All entries are calculated values: the longitudinal speed of sound, mean nearest-neighbour distance, linear thermal expansion coefficient at 300 K and Grüneisen parameter of 14 elemental crystals, computed with PET-OMAD-S using UPET.

| crystal | longitudinal speed of sound (km/s) | mean nearest-neighbour distance (Å) | linear thermal expansion at 300 K (×10⁻⁶/K) | Grüneisen parameter at 300 K |
|---|---|---|---|---|
| Ba (hcp) | 1.783 | 4.352 | 22.2 | 0.62 |
| Rh (fcc) | 6.355 | 2.671 | 8.3 | 2.37 |
| Pd (R-3m) | 4.450 | 2.726 | 11.2 | 2.45 |
| Ir (fcc) | 5.675 | 2.707 | 7.0 | 2.85 |
| Ag (P6_3/mmc) | 3.998 | 2.859 | 17.8 | 2.50 |
| Pb (fcc) | 2.083 | 3.490 | 31.7 | 2.69 |
| Sr (hcp) | 2.675 | 4.190 | 23.2 | 1.04 |
| Y (hcp) | 3.708 | 3.480 | 6.6 | 0.55 |
| Fe (fcc) | 7.743 | 2.407 | 11.1 | 2.62 |
| Ag (hcp) | 3.965 | 2.854 | 12.4 | 1.77 |
| Al (fcc) | 6.884 | 2.839 | 17.5 | 1.84 |
| Ru (hcp) | 6.790 | 2.630 | 5.8 | 1.97 |
| W (bcc) | 4.829 | 2.732 | 5.2 | 1.82 |
| Pt (fcc) | 3.827 | 2.768 | 9.5 | 2.80 |

- Longitudinal speed of sound and mean nearest-neighbour distance are negatively correlated in this set: crystals whose longitudinal speed of sound is higher mostly have a smaller mean nearest-neighbour distance.
- This does not apply to every pair. Al has a higher longitudinal speed of sound than Pd (6.884 km/s and 4.450 km/s) and nevertheless a larger mean nearest-neighbour distance (2.839 Å and 2.726 Å).
- Ba and Fe mark the two ends of the mean nearest-neighbour distance range, at 4.352 Å and 2.407 Å respectively.